For each of 17 point defects in crystals that contain hydrogen, the table shows the change in volume per atom and distance to the site's neighbours. These figures were computed with PBEsol, using the unnamed code.

| crystal | crystal structure | defect | change in volume (%) | mean distance to neighbours (Å) |
|---|---|---|---|---|
| LuH2 | fluorite | Ta-doped, cell of 24 atoms | -4.568 | 1.967 |
| Ca2AsH | P4/mmm | S-doped, cell of 32 atoms | -1.540 | 3.042 |
| MnH4Cl2O2 | C2/m | Cr-doped, cell of 36 atoms | -0.401 | 2.004 |
| Li4HN | I4_1/a | O-doped, cell of 60 atoms | -0.335 | 2.059 |
| Cd2H2BrClO2 | P3m1 | 11.1% S | -0.266 | 2.723 |
| Zn2PHO5 | P-1 | Cu-doped, cell of 36 atoms | -0.234 | 2.027 |
| K2MgH4 | I4/mmm | 5% O, +3.6% biaxial strain in the (001) plane | 0.039 | 1.954 |
| AcH2 | fluorite | N-doped, cell of 48 atoms | 0.943 | 2.443 |
| KCuH3 | I4/mcm | Ba-doped, cell of 40 atoms | 1.104 | 2.712 |
| MnHO2 | P2_1/c | F-doped, cell of 32 atoms | 1.544 | 1.543 |
| FeHO2 | Pmn2_1 | Zn-doped, cell of 32 atoms | 2.563 | 2.030 |
| KPH2O4 | Fdd2 | Si-doped, cell of 32 atoms | 2.625 | 1.642 |
| MnNiHO3 | Cmc2_1 | Au-doped, cell of 24 atoms | 3.183 | 2.146 |
| ZnH4SeN2 | P2_1 | Cd-doped, cell of 32 atoms | 3.462 | 2.295 |
| KHF2 | I4/mcm | Cl-doped, cell of 32 atoms | 5.311 | 1.647 |
| CsPH2O4 | P2_1 | 25% Sn | 8.430 | 1.956 |
| NaHO | P2_1/m | 12.5% Ba | 41.418 | 2.882 |

At one end of the distance to the site's neighbours column stands S-doped Ca2AsH with 3.042 Å. At the other end stands F-doped MnHO2 with 1.543 Å. Between the distance to the site's neighbours and the change in volume per atom, this table shows no clear connection.